## Calculated density and transverse speed of sound for crystals of space group Imm2

For 7 crystals of space group Imm2, the table gives the density and transverse speed of sound calculated with r2SCAN in the unnamed code.

\begin{tabular}{lrr}
\hline
crystal & density (g/cm³) & transverse speed of sound (km/s) \\
\hline
Mg3SeS2 & 2.5 & 2.82 \\
In3AsP2 & 5.0 & 2.55 \\
AlIn2Sb3 & 5.2 & 2.22 \\
LuYAl2O6 & 6.9 & 4.00 \\
ZnHg2Te3 & 7.1 & 1.53 \\
VMoN2 & 7.8 & 5.53 \\
NaLi2Lu3Rh3Sb3 & 9.5 & 2.36 \\
\hline
\end{tabular}

In these data, density and transverse speed of sound do not appear to be related in any clear way. With 9.5 g/cm³, NaLi2Lu3Rh3Sb3 has the highest density listed, while Mg3SeS2 has the lowest at 2.5 g/cm³.